### Crystals of space group I4/mmm that contain palladium with their calculated Fermi velocity and density of states near the Fermi level

The table lists the Fermi velocity and density of states near the Fermi level of 14 crystals of space group I4/mmm that contain palladium. All values were calculated with PBE in GPAW.

```
crystal  mean Fermi velocity (×10⁵ m/s)  DOS within 0.2 eV of the Fermi level (states/eV per atom)
CoNi2Pd                           2.543                                                      1.324
Co2Pd                             3.567                                                      0.926
Pd                                3.971                                                      1.593
Ti2Pd                             4.037                                                      0.660
HfPd2                             4.213                                                      0.624
Fe2PdPt                           4.226                                                      0.670
NbPd3                             4.406                                                      0.493
Hf2Pd                             4.476                                                      0.652
TaPd3                             5.154                                                      0.376
InPd3                             6.311                                                      0.421
TlPd3                             6.358                                                      0.415
Pd2Si                             7.143                                                      0.419
Au2Pd                             7.810                                                      0.404
LiTlPd2                           9.620                                                      0.256
```

The density of states near the Fermi level ranges from 0.256 states/eV per atom for LiTlPd2 to 1.593 states/eV per atom for Pd. Where the density of states near the Fermi level is higher, the Fermi velocity is mostly lower. Pd2Si and TaPd3 go against this. Although Pd2Si has the higher density of states near the Fermi level of the two (0.419 states/eV per atom and 0.376 states/eV per atom), its Fermi velocity of 7.143 ×10⁵ m/s is higher than the 5.154 ×10⁵ m/s of TaPd3.